### Change in volume per atom and substitution energy of point defects in crystals that contain indium

For 11 point defects in crystals that contain indium, the table gives change in volume per atom and substitution energy. The values come from r2SCAN calculations that I run in GPAW.

| crystal | crystal structure | defect | change in volume (%) | substitution energy (eV) |
|---|---|---|---|---|
| InAgS2 | I-42d | Mg-doped, cell of 32 atoms | 0.67 | -1.6 |
| GaIn3Br3 | Pm-3m | Sn-doped, cell of 28 atoms | 0.77 | -0.7 |
| InCuSe2 | I-42d | Ga-doped, cell of 32 atoms | -1.41 | 0.0 |
| Ga2InBi2Sb | P3m1 | Pb-doped, cell of 24 atoms | 3.22 | 0.6 |
| GaIn2Sb2As | P3m1 | Sn-doped, cell of 24 atoms | -0.20 | 0.8 |
| InBSb2 | P-4m2 | Sn-doped, cell of 32 atoms | 0.54 | 0.9 |
| InN | wurtzite | As-doped, cell of 36 atoms | 3.52 | 1.0 |
| AlIn5N6 | P3m1 | As-doped, cell of 36 atoms | 3.66 | 1.3 |
| InP | zinc blende | Ir-doped, cell of 32 atoms | -1.82 | 1.9 |
| Al2In2AsP3 | Pm | Si-doped, cell of 32 atoms | -0.21 | 2.0 |
| In4PN3 | P-43m | Ge-doped, cell of 32 atoms | 0.93 | 2.5 |

As-doped AlIn5N6 has the largest change in volume per atom in the table, 3.66 %, and Ir-doped InP the smallest, -1.82 %. Between the substitution energy and the change in volume per atom, this table shows no clear relation. The crystals that contain nitrogen (3 of them) have a mean change in volume per atom of 2.70 %, the others one of 0.20 %.

I treat the defects as neutral and take their energies for atoms exchanged with the pure elements.